For 19 crystals that contain silver, the density, elastic constant C44 and shear modulus given below were computed with UPET 0.3.1 at the PET-MAD-S 1.6 level. Values of the mean atomic mass follow from the formula of each crystal and are not calculation results.

```json
[
  {"crystal": "YGaAg2H8", "structure": "I-4", "mean atomic mass (u)": 31.87, "density (g/cm³)": 5.019, "C44 (GPa)": 17, "shear modulus (GPa)": 16.25},
  {"crystal": "CaScAgN2", "structure": "R3m", "mean atomic mass (u)": 44.18, "density (g/cm³)": 4.921, "C44 (GPa)": 29, "shear modulus (GPa)": 36.01},
  {"crystal": "Cu3AgGe4P4S4", "structure": "R3m", "mean atomic mass (u)": 52.57, "density (g/cm³)": 4.466, "C44 (GPa)": 32, "shear modulus (GPa)": 32.28},
  {"crystal": "Li4AgBr5", "structure": "I4/mmm", "mean atomic mass (u)": 53.52, "density (g/cm³)": 4.114, "C44 (GPa)": 16, "shear modulus (GPa)": 16.04},
  {"crystal": "BeAg2SnS4", "structure": "I-42m", "mean atomic mass (u)": 58.96, "density (g/cm³)": 4.628, "C44 (GPa)": 28, "shear modulus (GPa)": 23.14},
  {"crystal": "Ag4PbP10", "structure": "R3m", "mean atomic mass (u)": 63.23, "density (g/cm³)": 4.905, "C44 (GPa)": 22, "shear modulus (GPa)": 24.99},
  {"crystal": "AlCuAgPd", "structure": "F-43m", "mean atomic mass (u)": 76.20, "density (g/cm³)": 8.870, "C44 (GPa)": 81, "shear modulus (GPa)": 27.77},
  {"crystal": "SrAgSeCl", "structure": "P4/nmm", "mean atomic mass (u)": 77.48, "density (g/cm³)": 5.253, "C44 (GPa)": 19, "shear modulus (GPa)": 19.04},
  {"crystal": "CaAg2IN", "structure": "P4/mmm", "mean atomic mass (u)": 79.34, "density (g/cm³)": 6.451, "C44 (GPa)": 28, "shear modulus (GPa)": 24.88},
  {"crystal": "Nb2CuAg", "structure": "P4mm", "mean atomic mass (u)": 89.31, "density (g/cm³)": 8.991, "C44 (GPa)": 54, "shear modulus (GPa)": 27.25},
  {"crystal": "YAgGe", "structure": "P-62m", "mean atomic mass (u)": 89.80, "density (g/cm³)": 7.219, "C44 (GPa)": 58, "shear modulus (GPa)": 49.20},
  {"crystal": "TlAgS2", "structure": "I-42d", "mean atomic mass (u)": 94.09, "density (g/cm³)": 6.086, "C44 (GPa)": 20, "shear modulus (GPa)": 12.61},
  {"crystal": "AlAgTe2", "structure": "R-3m", "mean atomic mass (u)": 97.51, "density (g/cm³)": 6.499, "C44 (GPa)": 19, "shear modulus (GPa)": 24.15},
  {"crystal": "ZrAg", "structure": "P4/nmm", "mean atomic mass (u)": 99.55, "density (g/cm³)": 8.217, "C44 (GPa)": 63, "shear modulus (GPa)": 42.42},
  {"crystal": "AlGaAg2Te4", "structure": "P3m1", "mean atomic mass (u)": 102.86, "density (g/cm³)": 5.450, "C44 (GPa)": 8, "shear modulus (GPa)": 10.95},
  {"crystal": "CdAg", "structure": "CsCl type", "mean atomic mass (u)": 110.14, "density (g/cm³)": 9.746, "C44 (GPa)": 44, "shear modulus (GPa)": 15.04},
  {"crystal": "K2AgWI6", "structure": "Fm-3m", "mean atomic mass (u)": 113.13, "density (g/cm³)": 4.957, "C44 (GPa)": 5, "shear modulus (GPa)": 7.50},
  {"crystal": "Ag3Pt", "structure": "I4/mmm", "mean atomic mass (u)": 129.67, "density (g/cm³)": 12.901, "C44 (GPa)": 52, "shear modulus (GPa)": 33.77},
  {"crystal": "LuAg", "structure": "CsCl type", "mean atomic mass (u)": 141.42, "density (g/cm³)": 10.753, "C44 (GPa)": 40, "shear modulus (GPa)": 30.58}
]
```

A higher shear modulus is, for the most part, accompanied by a higher elastic constant C44. A counterexample is given by Ag4PbP10 and CdAg. With a shear modulus of 24.99 GPa, Ag4PbP10 exceeds CdAg (15.04 GPa) in this respect, but its elastic constant C44, 22 GPa, is lower than the 44 GPa found for CdAg. Similarly, CaScAgN2 and Nb2CuAg depart from the trend: although the shear modulus of CaScAgN2 is higher (36.01 GPa compared with 27.25 GPa), its elastic constant C44 is lower (29 GPa versus 54 GPa). The 3 crystals that contain copper have a mean elastic constant C44 of 56 GPa, compared with 29 GPa for the remaining entries. The highest elastic constant C44 in the table, 81 GPa, belongs to AlCuAgPd, and the lowest, 5 GPa, to K2AgWI6.